## Calculated distance to the site's neighbours and change in volume per atom for point defects in crystals that contain iron

For this table I ran LAMMPS with MEAM on 13 point defects in crystals that contain iron and took their distance to the site's neighbours and change in volume per atom from the output.

| crystal | crystal structure | defect | mean distance to neighbours (Å) | change in volume (%) |
|---|---|---|---|---|
| Fe | bcc | Pd-doped, cell of 32 atoms | 2.47 | 0.74 |
| Fe2Ni3 | R-3m | 8.33% Mn | 2.51 | 0.63 |
| FeNi6 | R-3m | 4.17% Mn | 2.52 | 0.44 |
| Fe2Ni | I4/mmm | 25% Cr, −2% biaxial strain in the (001) plane | 2.53 | 0.37 |
| Fe4Co | R-3m | 25% Mn | 2.48 | 0.32 |
| Mn2FeCo | P4mm | 25% Ni | 2.46 | 0.19 |
| Fe5Co | Cmmm | 25% Ni | 2.46 | 0.12 |
| Fe2CoNi2 | Cm | 16.7% Mn | 2.53 | 0.12 |
| MnFe2Ni9 | P4/mmm | 5.56% Co | 2.52 | −0.02 |
| MnFe3Ni12 | P4/mmm | 4.17% Co | 2.52 | −0.03 |
| MnFe3Ni4 | I4/mmm | 16.7% Cr | 2.53 | −0.20 |
| MnFeNi2 | P4/mmm | 12.5% Co | 2.52 | −0.34 |
| MnFe3 | Cmmm | 25% Co | 2.48 | −0.87 |

The spread in change in volume per atom is set by Pd-doped Fe, at 0.74 %, and MnFe3 with 25% Co, at −0.87 %. In this table, change in volume per atom does not follow distance to the site's neighbours in any consistent direction.